For each of 7 films with (110) faces, the table records the work function and mean nearest-neighbour distance as calculated with r2SCAN in the unnamed plane-wave code.

```
crystal         crystal structure                     film  work function (eV)  mean nearest-neighbour distance (Å)
NiCu2(110)               fluorite                   11.3 Å                 4.8                                2.330
FeCo(110)                       –  10 Å, Fe at the surface                 5.0                                2.405
Al2CoNi(110)               P4/mmm                   11.9 Å                 4.9                                2.422
Ga5Bi3As2(110)                  –  11 Å, As at the surface                 4.6                                2.598
Sc2PtIr(110)               P4/mmm                    6.8 Å                 4.0                                2.733
Hf4CuAu(110)                    –   9 Å, Cu at the surface                 3.8                                2.756
CeS(110)                        –  10 Å, Ce at the surface                 2.3                                2.801
```

As a rule, though not without exceptions, the crystals whose mean nearest-neighbour distance is larger have the smaller work function. One exception is FeCo(110): its mean nearest-neighbour distance of 2.405 Å is larger than the 2.330 Å of NiCu2(110), but its work function, 5.0 eV, is larger than that of NiCu2(110), 4.8 eV. No crystal in the table exceeds the mean nearest-neighbour distance of CeS(110), which is 2.801 Å, and none falls below that of NiCu2(110), which is 2.330 Å.